## Calculated shear modulus and bulk modulus for crystals that contain sulfur

For this comparison I took 10 crystals that contain sulfur and calculated their shear modulus and bulk modulus with PET-OMat-S+D3(BJ), using UPET.

| crystal | shear modulus (GPa) | bulk modulus (GPa) |
|---|---|---|
| WSeS (P-6m2) | 39.20 | 58 |
| WMoSe3S (Pmn2_1) | 36.14 | 56 |
| Zn6TeS5 (C2) | 31.17 | 70 |
| PtSnSe2S2 (Pm) | 29.99 | 52 |
| ZrTiSe2S2 (P3m1) | 27.18 | 40 |
| Si4Se7S (P3m1) | 24.23 | 49 |
| PtSn2SeS5 (P3m1) | 23.90 | 41 |
| In2S3 (P-3m1) | 21.78 | 41 |
| Sn3Se5S (P31m) | 19.22 | 39 |
| GaIn3SeS3 (Pm) | 16.40 | 30 |

- WSeS has the highest shear modulus here (39.20 GPa), while GaIn3SeS3 sits at the other end with 16.40 GPa.
- The bulk modulus and the shear modulus largely move in step: the higher the one, the higher the other, as a rule.
- PtSn2SeS5 and ZrTiSe2S2 break the pattern. With 41 GPa, PtSn2SeS5 has the higher bulk modulus (against 40 GPa for ZrTiSe2S2), while its shear modulus of 23.90 GPa is lower than the 27.18 GPa of ZrTiSe2S2.